The table lists the mean nearest-neighbour distance and band gap of 11 films that contain tellurium, calculated with PBEsol in the unnamed plane-wave code.

```
crystal             crystal structure                     film  mean nearest-neighbour distance (Å)  band gap (eV)
Cd2TeSe(11-20)                   P3m1                   11.1 Å                                 2.65          1.266
Ge2TeSe(10-10)                      –   7 Å, Se at the surface                                 2.74          0.000
CrTe(11-20)                 NiAs type                   10.1 Å                                 2.69          0.000
HgTe(110)                 zinc blende                   14.0 Å                                 2.77          0.281
Mg2Zn3TeSe4(11-20)                R3m                    8.2 Å                                 2.46          2.064
Sn2PbTe3(001)                       –  10 Å, Sn at the surface                                 3.09          0.329
ThGeTe(100)                    I4/mmm                    6.3 Å                                 2.97          0.000
CdHgTeSe(11-20)                   R3m                    8.9 Å                                 2.64          0.813
ZnTe(11-20)                    P6_422                    9.2 Å                                 2.60          0.491
Cd5TeSeS3(11-20)                  R3m                    8.5 Å                                 2.52          1.404
Sc5GeTe4(110)                    I4/m                   12.9 Å                                 2.74          0.000
```

Of the crystals listed, Sn2PbTe3(001) has the largest mean nearest-neighbour distance (3.09 Å) and Mg2Zn3TeSe4(11-20) the smallest (2.46 Å). Where the mean nearest-neighbour distance is larger, the band gap is usually smaller, although the relation is not strict. Compare Sn2PbTe3(001) and Ge2TeSe(10-10): the mean nearest-neighbour distance is larger for Sn2PbTe3(001) (3.09 Å as opposed to 2.74 Å), yet the band gap of Sn2PbTe3(001) is larger, at 0.329 eV against 0.000 eV.